The following table summarises calculated elastic constant C33, minimum optical phonon frequency and Poisson's ratio for 12 crystals of space group P3m1 that contain antimony, obtained with PET-MAD-S 1.6 in UPET 0.3.1.

| crystal | C33 (GPa) | min. optical phonon at Γ (cm⁻¹) | Poisson's ratio |
|---|---|---|---|
| Ga3In2AuSb6 | 86.3 | 21.1 | 0.327 |
| GaIn5SbP5 | 129.5 | 28.6 | 0.299 |
| K2Sn2SbP | 42.2 | 41.0 | 0.240 |
| K2Cd2SbP | 30.8 | 22.0 | 0.293 |
| B3SbAsP | 330.5 | 104.0 | 0.180 |
| GaIn2Sb3 | 87.1 | 35.6 | 0.277 |
| CdPdPtSb | 173.0 | 102.3 | 0.391 |
| B8Sb3As2P3 | 358.3 | 54.1 | 0.183 |
| AuPdSnSb | 142.7 | 55.1 | 0.401 |
| GaIn2B3Sb6 | 144.7 | 24.8 | 0.279 |
| AlIn2Sb2P | 104.5 | 31.5 | 0.303 |
| CuAuSnSb | 147.1 | 70.6 | 0.346 |

In these crystals, a higher elastic constant C33 generally goes along with a higher minimum optical phonon frequency. The trend does not hold for every pair. For GaIn2B3Sb6 the elastic constant C33 is 144.7 GPa, higher than the 42.2 GPa of K2Sn2SbP, but the minimum optical phonon frequency of GaIn2B3Sb6 is 24.8 cm⁻¹, which is lower than the 41.0 cm⁻¹ found for K2Sn2SbP. The 3 crystals that contain boron have a mean elastic constant C33 of 277.8 GPa, while the mean for the remaining crystals is 104.8 GPa.